### Crystals that contain platinum: mean nearest-neighbour distance and minimum optical phonon frequency

The table below lists the mean nearest-neighbour distance and minimum optical phonon frequency of 7 crystals that contain platinum. All values were calculated with HISS in the unnamed plane-wave code.

| crystal | structure | mean nearest-neighbour distance (Å) | min. optical phonon at Γ (cm⁻¹) |
|---|---|---|---|
| PtRh2 | Immm | 2.68 | 129.5 |
| TiAlPt2 | P4/mmm | 2.65 | 82.9 |
| PtMo | Pmma | 2.70 | 104.8 |
| Pt3Re | I4/mmm | 2.72 | 118.8 |
| AgPt3 | Cu3Au type | 2.79 | 128.7 |
| Pt4SiGe | P4/mmm | 2.46 | 74.0 |
| Al2PtIr | Heusler | 2.61 | 102.3 |

- A larger mean nearest-neighbour distance usually goes together with a higher minimum optical phonon frequency in this table.
- The tendency does not hold for Pt3Re and PtRh2: Pt3Re has the larger mean nearest-neighbour distance, 2.72 Å against 2.68 Å, but a lower minimum optical phonon frequency, 118.8 cm⁻¹ against 129.5 cm⁻¹.
- The mean nearest-neighbour distance ranges from 2.46 Å for Pt4SiGe to 2.79 Å for AgPt3.